This entry recorded the Debye temperature, elastic constant C13, Poisson's ratio and Young's modulus of 8 crystals of three elements. All values were calculated at the SevenNet-l3i5 level with SevenNet.

```
crystal,structure,elastic Debye temperature (K),C13 (GPa),Poisson's ratio,Young's modulus (GPa)
NbVMo,I4mm,249,166.5,0.43,82
RuBiO3,R3m,249,92.5,0.38,75
BaZn4Si3,P4/mmm,256,47.9,0.33,58
Zn2Cd3Te5,R3m,167,23.1,0.33,38
LaScO3,R32,420,83.9,0.33,132
Cr3NiAs4,P-3m1,338,81.0,0.32,116
Zn5HgTe6,P3m1,184,25.2,0.32,46
Na2BeO2,I4/mmm,452,24.1,0.29,59
```

A higher elastic constant C13 mostly went together with a higher Poisson's ratio. The tendency did not hold for Cr3NiAs4 and Zn2Cd3Te5. With a higher elastic constant C13 (81.0 GPa against 23.1 GPa), Cr3NiAs4 nevertheless had the lower Poisson's ratio of the two (0.32 against 0.33). NbVMo showed the highest Poisson's ratio in the table (0.43), while the lowest Poisson's ratio, 0.29, was found for Na2BeO2.